### A comparison of density, volume per atom and density of states near the Fermi level among crystals of two elements

For 11 crystals of two elements, the density, volume per atom and density of states near the Fermi level were calculated with r2SCAN using VASP, and the results are collected in the following table. The mean atomic mass given in the table is not a calculated result but follows directly from the chemical formula.

```
crystal             mean atomic mass (u)  density (g/cm³)  volume per atom (Å³)  DOS within 0.2 eV of the Fermi level (states/eV per atom)
HfTa3 (P-6m2)                     180.33           15.551                 19.26                                                      1.312
Ag3Se2 (P-42_1m)                   96.31            6.942                 23.04                                                      0.874
Ru2Mo (C2/m)                       99.36           11.577                 14.25                                                      0.788
VS (NiAs type)                     41.50            5.189                 13.28                                                      0.754
Zr3Ga (Cu3Au type)                 85.85            6.958                 20.49                                                      0.711
AlMo (Cmme)                        61.47            6.576                 15.52                                                      0.611
NiTe (R3m)                         93.15            8.095                 19.11                                                      0.522
CuSe (rock salt)                   71.26            7.117                 16.63                                                      0.511
Ta3As5 (Pmmm)                     114.68           11.169                 17.05                                                      0.510
SiSn (Iba2)                        73.40            4.944                 24.65                                                      0.154
GeSn (zinc blende)                 95.67            5.518                 28.79                                                      0.015
```

Sorting the crystals by density reveals a general tendency for the mean atomic mass to be higher where the density is higher. The trend does not hold for every pair. For CuSe the density is 7.117 g/cm³, higher than the 5.518 g/cm³ of GeSn, but the mean atomic mass of CuSe is 71.26 u, which is lower than the 95.67 u found for GeSn. Why is GeSn less dense than CuSe, when its atoms are heavier? The explanation lies in the volumes: each atom of GeSn occupies 28.79 Å³, each atom of CuSe only 16.63 Å³, and since density is mean atomic mass over volume per atom, this difference decides the outcome. The two ends of the range in density are marked by HfTa3, with 15.551 g/cm³, and by SiSn, with 4.944 g/cm³.